The table below lists outward shift of the neighbours and maximum shift of a host atom for 8 point defects in crystals that contain tellurium. All values are calculated, using PBE+D3(BJ) in VASP.

| crystal | crystal structure | defect | mean outward shift of neighbours (Å) | max. shift of a host atom (Å) |
|---|---|---|---|---|
| IrTe2 | CdI2 type | Te vacancy, cell of 26 atoms | 0.054 | 0.06 |
| BiSbTe2Se | Cm | Te-on-Bi antisite (next to 1 Se and 5 Te), cell of 30 atoms | -0.006 | 0.10 |
| BiSbTe2 | P3m1 | Bi vacancy (site 1 of 3), cell of 35 atoms | -0.036 | 0.24 |
| Sb2Te2S | P1 | Sb-on-S antisite (site 1 of 3), cell of 30 atoms | -0.045 | 0.24 |
| Bi3Sb3Te8Se | Cm | Sb-on-Bi antisite (site 2 of 3), cell of 30 atoms | -0.053 | 0.07 |
| BiSb3Te5Se | Cm | Sb vacancy (site 3 of 3), cell of 29 atoms | -0.094 | 0.17 |
| GaIn3Te2Se2 | P3m1 | In-on-Te antisite (next to 3 In), cell of 32 atoms | -0.305 | 0.32 |
| In4TeSe2S | R3m | In vacancy (site 3 of 4), cell of 31 atoms | -0.733 | 1.32 |

There is a rough inverse trend. A larger outward shift of the neighbours mostly comes with a smaller maximum shift of a host atom. It doesn't hold for every pair. The Bi vacancy in BiSbTe2 has an outward shift of the neighbours of -0.036 Å and the Sb-on-Bi antisite in Bi3Sb3Te8Se one of -0.053 Å. Still, the maximum shift of a host atom of the Bi vacancy in BiSbTe2 (0.24 Å) is larger than that of the Sb-on-Bi antisite in Bi3Sb3Te8Se (0.07 Å).